The table below lists the interlayer binding energy, mean nearest-neighbour distance and layer spacing of 7 sheets that contain iodine, all of which were calculated with rev-vdW-DF2 in VASP.

| crystal | form | binding energy of the two layers (J/m²) | mean nearest-neighbour distance (Å) | layer spacing (Å) |
|---|---|---|---|---|
| CrPI | parallel, P over a hollow | 0.448 | 2.50 | 6.130 |
| CoI2 | turned 180°, I over a deeper I | 0.292 | 2.65 | 6.294 |
| GeIBr | turned 180°, I over Ge | 0.208 | 2.90 | 6.632 |
| Ag2IBr | turned 180°, I over a hollow | 0.220 | 2.78 | 7.084 |
| FeI2 | parallel, I over I | 0.161 | 2.80 | 7.349 |
| SrPbPI | turned 180°, Pb over P | 0.259 | 3.00 | 8.508 |
| LuTlPI | turned 180°, Tl over I | 0.147 | 2.86 | 9.278 |

Among these crystals, CrPI has the highest interlayer binding energy, at 0.448 J/m², while LuTlPI has the lowest, at 0.147 J/m². The table suggests that a higher interlayer binding energy goes, more often than not, with a smaller layer spacing. This tendency does not hold everywhere. SrPbPI has a higher interlayer binding energy than GeIBr (0.259 J/m² against 0.208 J/m²), yet its layer spacing of 8.508 Å is larger than the 6.632 Å of GeIBr.